**Work function and density of states near the Fermi level of films that contain copper**

Listed here are 9 films that contain copper with their work function and density of states near the Fermi level, all calculated at the PBEsol level using VASP 6.6.1.

| crystal | crystal structure | film | work function (eV) | DOS within 0.2 eV of the Fermi level (states/eV per atom) |
|---|---|---|---|---|
| ThCu2Ge2(100) | – | 8 Å, Cu at the surface | 4.13 | 0.50 |
| YCu2Si2(100) | – | 8 Å, Cu at the surface | 4.22 | 0.45 |
| Al2Cu(001) | P2/m | 19.6 Å | 4.31 | 0.33 |
| Mn2CuSn(100) | Ama2 | 6.4 Å | 4.46 | 0.85 |
| CuAuBi(100) | P4/nmm | 6.3 Å | 4.49 | 0.56 |
| Ta2AlCu(110) | Pmmm | 6.9 Å | 4.59 | 0.90 |
| Co2Ni2Cu(10-11) | R-3m | 8.5 Å | 4.71 | 1.21 |
| TaCu2Sn(10-10) | – | 7 Å, Ta at the surface | 4.76 | 1.11 |
| CuIr(110) | P4/mmm | 7.5 Å | 5.28 | 1.68 |

Of these crystals, CuIr(110) has the largest work function, at 5.28 eV, whilst ThCu2Ge2(100) has the smallest work function, at 4.13 eV. In most cases a crystal with a larger work function also has a higher density of states near the Fermi level. Compare Al2Cu(001) and ThCu2Ge2(100): 4.31 eV against 4.13 eV for the work function, but 0.33 states/eV per atom against 0.50 states/eV per atom for the density of states near the Fermi level, so the density of states near the Fermi level of Al2Cu(001) is lower despite its larger work function.